Calculated ionisation energy and minimum direct gap for films that contain tellurium

We run r2SCAN calculations in the unnamed code on 9 films that contain tellurium and collect their ionisation energy and minimum direct gap in the table below. We take the crystal structures as relaxed beforehand with PBEsol, and compute everything here on top of them.

| crystal | crystal structure | film | ionisation energy (eV) | minimum direct gap (eV) |
|---|---|---|---|---|
| WTeO6(10-10) | R-3 | 7.3 Å | 8.206 | 1.40 |
| GeTe2O6(010) | P2_1/c | 13.8 Å | 7.054 | 2.99 |
| In4Te3O3(010) | Cm | 8.3 Å | 5.702 | 1.28 |
| Zn2Cd2TeS3(11-20) | P3m1 | 8.1 Å | 5.637 | 1.98 |
| CdTe(10-10) | P3_121 | 5.2 Å | 5.552 | 1.70 |
| ZnHg4Te4Se(11-20) | R3m | 9.0 Å | 5.212 | 1.03 |
| PtSnTe4(100) | C2/m | 5.5 Å | 5.167 | 0.70 |
| Sn2Pb3Te4Se(100) | I4mm | 4.5 Å | 4.723 | 1.22 |
| GeSnSb2Te5(010) | Cm | 6.1 Å | 4.388 | 0.62 |

The ionisation energy runs from 4.388 eV for GeSnSb2Te5(010) up to 8.206 eV for WTeO6(10-10). The table shows a clear tendency. Crystals whose ionisation energy is higher mostly have a minimum direct gap that is larger too. WTeO6(10-10) breaks this: its ionisation energy is 8.206 eV against 5.637 eV for Zn2Cd2TeS3(11-20), so it has the higher ionisation energy, yet its minimum direct gap of 1.40 eV is smaller than the 1.98 eV of Zn2Cd2TeS3(11-20). Averaging the ionisation energy over the 3 crystals that contain oxygen gives 6.987 eV. Over the remaining crystals it gives 5.113 eV.